**Volume per atom and density of crystals of space group Pm**

The values in the following table are the volume per atom and density of 9 crystals of space group Pm. I obtained them from r2SCAN calculations carried out in VASP. The mean atomic mass in the table is not a result of the calculations. It follows directly from the formula.

| crystal | mean atomic mass (u) | volume per atom (Å³) | density (g/cm³) |
|---|---|---|---|
| Zn3PbTe2Se2 | 102 | 28.86 | 5.872 |
| Al2In2Sb2AsP | 79 | 28.04 | 4.686 |
| Zn2Pb6Se5S3 | 117 | 27.48 | 7.044 |
| MgZnCd2Se4 | 79 | 26.62 | 4.916 |
| Ga6Sb3AsP2 | 77 | 24.83 | 5.129 |
| SiGe10Sn | 73 | 23.50 | 5.140 |
| FeHSeO | 38 | 13.88 | 4.540 |
| HfSiC2 | 58 | 12.30 | 7.783 |
| Ni3Si2Ge | 51 | 11.90 | 7.090 |

Of the crystals listed, Zn3PbTe2Se2 has the largest volume per atom, 28.86 Å³, and Ni3Si2Ge the smallest, 11.90 Å³. On the whole, the volume per atom is larger where the mean atomic mass is higher. The volume per atom of Zn2Pb6Se5S3 is smaller than that of Zn3PbTe2Se2 (27.48 Å³ against 28.86 Å³), even though Zn2Pb6Se5S3 has the higher mean atomic mass (117 u against 102 u). A mean volume per atom of 15.90 Å³ for the 3 crystals that contain silicon stands against a mean of 24.95 Å³ for all others.